# Density of states near the Fermi level, work function and net spin moment per atom of single layers

The density of states near the Fermi level, work function and net spin moment per atom given below for 6 single layers come from calculations with LDA in Quantum ESPRESSO. We took structures that had already been relaxed with PBE.

<table>
<tr><th>crystal</th><th>DOS within 0.2 eV of the Fermi level (states/eV per atom)</th><th>work function (eV)</th><th>net moment per atom (μB)</th></tr>
<tr><td>FeI2</td><td>1.39</td><td>5.19</td><td>1.333</td></tr>
<tr><td>FeBr2</td><td>1.12</td><td>5.43</td><td>1.333</td></tr>
<tr><td>FeCl2</td><td>0.92</td><td>5.68</td><td>1.333</td></tr>
<tr><td>CrSe2</td><td>0.88</td><td>5.66</td><td>0.705</td></tr>
<tr><td>TiCl3</td><td>0.78</td><td>5.35</td><td>0.250</td></tr>
<tr><td>CrPTe4</td><td>0.36</td><td>5.03</td><td>0.449</td></tr>
</table>

Taken as a group, the 3 crystals that contain iron average 1.333 μB in net spin moment per atom, against 0.468 μB for all other entries. On the whole, crystals with a larger net spin moment per atom also tend to have a higher density of states near the Fermi level, although the trend is not without exceptions. CrPTe4 and TiCl3 run against this tendency. Although the net spin moment per atom of CrPTe4 is larger, 0.449 μB as against 0.250 μB, its density of states near the Fermi level (0.36 states/eV per atom) is lower than that of TiCl3 (0.78 states/eV per atom).